**Density and mean nearest-neighbour distance across a set of crystals of two elements**

Below are density and mean nearest-neighbour distance for 14 crystals of two elements. Every value is a calculated result. The calculations used LDA+SOC and were run in the unnamed code.

```
crystal	structure	density (g/cm³)	mean nearest-neighbour distance (Å)
NbC	zinc blende	6.408	2.07
Zn3Al	Cu3Au type	6.536	2.72
AlCu3	Cu3Au type	7.814	2.54
PtPb2	fluorite	13.900	2.87
Y2S3	P-3m1	4.144	2.68
MoC	zinc blende	7.273	2.00
ScP	rock salt	3.587	2.60
ThAl2	P6/mmm	7.103	2.76
TiC	zinc blende	3.965	2.01
Y2Se3	P-3m1	5.503	2.80
WS2	P6_3/mmc	8.005	2.39
TaPd	CsCl type	15.014	2.74
In2Pt	antifluorite	11.240	2.73
TaC	zinc blende	11.897	2.06
```

- Knowing the mean nearest-neighbour distance of a crystal in this table says little about its density.
- NbC and TaC stand close together in mean nearest-neighbour distance, at 2.07 Å and 2.06 Å. In density they are clearly apart, at 6.408 g/cm³ and 11.897 g/cm³.
- The highest density in the table is that of TaPd, 15.014 g/cm³. The lowest is that of ScP, 3.587 g/cm³.